# Calculated Fermi velocity and mean nearest-neighbour distance of crystals that contain gold

For 6 crystals that contain gold, the Fermi velocity and mean nearest-neighbour distance were computed with r2SCAN+rVV10+SOC using the unnamed plane-wave code, and the results are collected in the following table.

```
crystal	mean Fermi velocity (×10⁵ m/s)	mean nearest-neighbour distance (Å)
InAg2Au (P4/mmm)	12.42	2.8782
InAu3 (Pmm2)	11.74	2.8592
AgAu3 (Pmm2)	11.23	2.8457
Au3Pd (Pmm2)	9.16	2.8106
CuAu3 (Pmm2)	10.53	2.7643
AgAu2Sn (P-6m2)	7.92	2.7557
```

Of the crystals listed, InAg2Au has the highest Fermi velocity, 12.42 ×10⁵ m/s, and AgAu2Sn has the lowest Fermi velocity, 7.92 ×10⁵ m/s. A broad positive relation between Fermi velocity and mean nearest-neighbour distance is observed: a higher Fermi velocity mostly goes with a larger mean nearest-neighbour distance. This does not hold for CuAu3 compared with Au3Pd. With a higher Fermi velocity, 10.53 ×10⁵ m/s versus 9.16 ×10⁵ m/s, CuAu3 nonetheless has a smaller mean nearest-neighbour distance, 2.7643 Å versus 2.8106 Å.